The band gap, Young's modulus and bulk modulus given here for 11 crystals of space group P6_3/mmc are calculated values (rev-vdW-DF2, VASP 6.6.1).

```
crystal  band gap (eV)  Young's modulus (GPa)  bulk modulus (GPa)
WS2               0.97                    105               59.74
MoS2              0.84                     99               57.84
WSe2              0.94                     91               50.64
WTe2              0.79                     78               40.41
RuS2              0.00                     59               55.63
RuSe2             0.00                     47               50.38
GaSe              0.71                     45               29.24
TiSe2             0.00                     43               40.50
GaP               0.55                     41               38.62
HfTe2             0.00                     39               30.90
TiTe2             0.00                     36               33.24
```

For most pairs of crystals in the table, the one with the higher Young's modulus also has the larger band gap. One deviation concerns RuS2 and GaP: with 59 GPa against 41 GPa, RuS2 has the higher Young's modulus, yet its band gap, 0.00 eV, is smaller than the 0.55 eV of GaP.

The 3 crystals that contain tungsten have a mean band gap of 0.90 eV, compared with 0.26 eV for the others. The series WS2 0.97 eV, WSe2 0.94 eV, WTe2 0.79 eV differs only in one element, taken from successive periods of the same group. The band gap decreases throughout.